# Minimum direct gap and ionisation energy across films that contain silicon

The table below covers 6 films that contain silicon. The minimum direct gap and ionisation energy in it were calculated with rVV10, using VASP. Before these calculations, the crystal structures had already been relaxed with PBEsol.

| crystal | crystal structure | film | minimum direct gap (eV) | ionisation energy (eV) |
|---|---|---|---|---|
| CdCu2SiTe4(100) | I-42m | 15.2 Å | 0.712 | 5.27 |
| SiGe5C6(10-10) | P31m | 14.3 Å | 0.787 | 4.59 |
| In2Si2O7(110) | C2/m | 15.6 Å | 2.437 | 7.41 |
| Ti2SiO3(11-20) | – | 8 Å, Si at the surface | 0.396 | 4.28 |
| SiGeSn(010) | Cm | 4.2 Å, H-capped | 1.934 | 5.04 |
| SiO2(110) | rutile | 8.9 Å | 3.469 | 7.83 |

Among these crystals, SiO2(110) has the largest minimum direct gap, 3.469 eV, while Ti2SiO3(11-20) has the smallest, 0.396 eV. There's a tendency here. Where the ionisation energy is higher, the minimum direct gap is usually larger as well. Against the trend, CdCu2SiTe4(100) has a higher ionisation energy than SiGe5C6(10-10), 5.27 eV against 4.59 eV, and a minimum direct gap that is smaller, 0.712 eV against 0.787 eV.